# Computed values of elastic constant C12, transverse speed of sound and Young's modulus for crystals that contain nickel

Listed below are the elastic constant C12, transverse speed of sound and Young's modulus of 18 crystals that contain nickel. None of the values is taken from experiment: each was calculated with MEAM, with LAMMPS used for the runs.

| crystal | structure | C12 (GPa) | transverse speed of sound (km/s) | Young's modulus (GPa) |
|---|---|---|---|---|
| TiNi | CsCl type | 120 | 2.897 | 150 |
| Al5CoNi4 | P4/mmm | 81 | 3.617 | 201 |
| Fe3Co2Ni | P-3m1 | 147 | 2.812 | 175 |
| MnCo3Ni | R3m | 136 | 2.974 | 200 |
| NiCu4 | R-3m | 111 | 2.557 | 155 |
| MnFeNi2 | I-4m2 | 152 | 2.731 | 163 |
| NiPd | P-3m1 | 160 | 2.496 | 175 |
| TiNi3 | Cu3Au type | 134 | 3.067 | 196 |
| MnNi3 | Cu3Au type | 143 | 2.896 | 188 |
| CrFeNi2 | P4mm | 85 | 2.685 | 159 |
| Fe4CoNi3 | P4mm | 84 | 2.664 | 160 |
| CrFe2Co2Ni7 | P-4m2 | 152 | 3.103 | 216 |
| FeCo4Ni3 | P-4m2 | 173 | 3.121 | 223 |
| NiPd | WC type | 157 | 2.532 | 178 |
| Fe2Ni | I4/mmm | 99 | 2.739 | 164 |
| CoNi7 | Fm-3m | 156 | 3.252 | 243 |
| Ni8W | I4/mmm | 117 | 3.045 | 259 |
| FeCoNi6 | P4/mmm | 151 | 3.240 | 237 |

At one end of the range lies Ni8W, whose Young's modulus of 259 GPa is the highest in the table. At the other end lies TiNi, with 150 GPa. On the whole, a higher Young's modulus is accompanied by a higher transverse speed of sound, though some exceptions occur. Exceptions do occur. For NiPd (WC type), a Young's modulus of 178 GPa is found together with a transverse speed of sound of 2.532 km/s, and for TiNi, a Young's modulus of 150 GPa together with a transverse speed of sound of 2.897 km/s. Thus NiPd (WC type) has the higher Young's modulus, but its transverse speed of sound is lower.